This page collects the calculated formation energy, effective electron mass, mean nearest-neighbour distance and band gap of 10 crystals that contain phosphorus, obtained with PBEsol in VASP.

\begin{tabular}{lrrrr}
\hline
crystal & formation energy (eV/atom) & electron mass (mₑ) & mean nearest-neighbour distance (Å) & band gap (eV) \\
\hline
Zn3SiGe2P6 (C2) & -0.211 & 0.2 & 2.305 & 0.328 \\
B12BiSb2As3P6 (Pm) & -0.001 & 0.3 & 2.028 & 0.382 \\
B5P3N2 (Imm2) & -0.431 & 0.3 & 1.709 & 0.431 \\
Ga2B2PN3 (Amm2) & -0.232 & 0.3 & 1.758 & 0.500 \\
Al2InSbP2 (I-4m2) & -0.254 & 0.2 & 2.472 & 0.872 \\
Ga5As2P3 (I-4m2) & -0.359 & 0.1 & 2.381 & 1.170 \\
B3P2C6N (P1) & 0.141 & 0.8 & 1.636 & 1.460 \\
CdP2O6 (C2/m) & -1.792 & 0.4 & 1.710 & 3.168 \\
Na6AsPO8 (P23) & -1.952 & 0.5 & 1.889 & 3.337 \\
Ca2MgP2H4O10 (P-1) & -2.375 & 0.5 & 1.485 & 5.527 \\
\hline
\end{tabular}

The largest effective electron mass belongs to B3P2C6N at 0.8 mₑ, the smallest effective electron mass to Ga5As2P3 at 0.1 mₑ. In most cases, a crystal with a larger mean nearest-neighbour distance has a smaller effective electron mass. Not all crystals follow this. Na6AsPO8 has a larger mean nearest-neighbour distance than B5P3N2 (1.889 Å against 1.709 Å) but a larger effective electron mass (0.5 mₑ against 0.3 mₑ).